SevenNet calculations at the SevenNet-l3i5 level gave the formation energy and mean nearest-neighbour distance of 15 crystals that contain tin shown in the table. The mean atomic mass depends only on the formula and is therefore not a calculated result.

\begin{tabular}{lrrrr}
\hline
crystal & structure & formation energy (eV/atom) & mean nearest-neighbour distance (Å) & mean atomic mass (u) \\
\hline
Ca3Nb2SnO9 & P-3m1 & -2.45 & 2.114 & 38 \\
Hf2Si4GeSnO16 & P-4m2 & -2.55 & 1.715 & 38 \\
TiSnO3 & cubic perovskite & -2.18 & 2.139 & 43 \\
SrZr2SnO6 & P4/mmm & -2.72 & 2.269 & 48 \\
Zn2SnO3 & I4/mmm & -1.00 & 2.140 & 50 \\
Ti2SnPbO6 & R-3 & -2.14 & 2.001 & 52 \\
Mn2FeSn & Ama2 & 0.06 & 2.503 & 71 \\
ZrSnPb2O6 & Pmm2 & -1.90 & 2.154 & 72 \\
FeCu2SnSe4 & I-42m & -0.27 & 2.450 & 77 \\
Ga2Ni3Sn2 & Cm & -0.28 & 2.500 & 79 \\
SnPbBi2O6 & P4/mmm & -0.75 & 2.238 & 84 \\
SiGeSn2 & P3m1 & 0.13 & 2.598 & 85 \\
CsKSn2I6 & P4/mmm & -1.01 & 3.384 & 117 \\
LaSn3 & Cu3Au type & -0.58 & 3.403 & 124 \\
AuSn2Bi2 & C222 & -0.03 & 2.979 & 170 \\
\hline
\end{tabular}

The highest formation energy in the table is that of SiGeSn2, 0.13 eV/atom, and the lowest is that of SrZr2SnO6, −2.72 eV/atom. A higher formation energy usually goes together with a higher mean atomic mass in this table. Mn2FeSn has a higher formation energy than CsKSn2I6 (0.06 eV/atom against −1.01 eV/atom), but its mean atomic mass is lower (71 u against 117 u). Zn2SnO3 and CsKSn2I6 differ little in formation energy (−1.00 eV/atom against −1.01 eV/atom) but clearly in mean atomic mass (50 u against 117 u). The 8 crystals that contain oxygen have a mean formation energy of −1.96 eV/atom. For the others, the mean is −0.28 eV/atom.